# Calculated mean nearest-neighbour distance, density of states near the Fermi level and formation energy of crystals of space group P-3m1

For 9 crystals of space group P-3m1, the mean nearest-neighbour distance, density of states near the Fermi level and formation energy were obtained from PBEsol calculations carried out with GPAW 26.7.0, and the results are collected in the following table. Mean atomic masses are fixed by the chemical formula and therefore require no calculation.

```
crystal    mean nearest-neighbour distance (Å)  mean atomic mass (u)  DOS within 0.2 eV of the Fermi level (states/eV per atom)  formation energy (eV/atom)
Al6CoCu2                                  2.43                    39                                                        0.4                      -0.221
SrAl2Si2                                  2.65                    40                                                        0.2                      -0.302
SrAl2Ge2                                  2.68                    57                                                        0.1                      -0.403
Hf4Al2CN                                  2.41                    99                                                        0.4                      -0.948
Al3Pt2                                    2.52                    94                                                        0.2                      -0.971
Rh3Si2                                    2.40                    73                                                        0.2                      -0.822
HfW2N3                                    2.16                    98                                                        0.4                      -0.613
Zr2MoN3                                   2.21                    53                                                        0.5                      -1.397
Ba2NbSiS6                                 2.53                    59                                                        0.3                      -1.365
```

- A larger mean nearest-neighbour distance is usually accompanied by a lower density of states near the Fermi level in this table.
- An exception is Al6CoCu2 compared with Rh3Si2. Its mean nearest-neighbour distance is larger: 2.43 Å versus 2.40 Å. Its density of states near the Fermi level is higher: 0.4 states/eV per atom versus 0.2 states/eV per atom.
- For Hf4Al2CN the mean nearest-neighbour distance is 2.41 Å and for Rh3Si2 it is 2.40 Å, nearly the same value, but the density of states near the Fermi level is 0.4 states/eV per atom for the former and 0.2 states/eV per atom for the latter.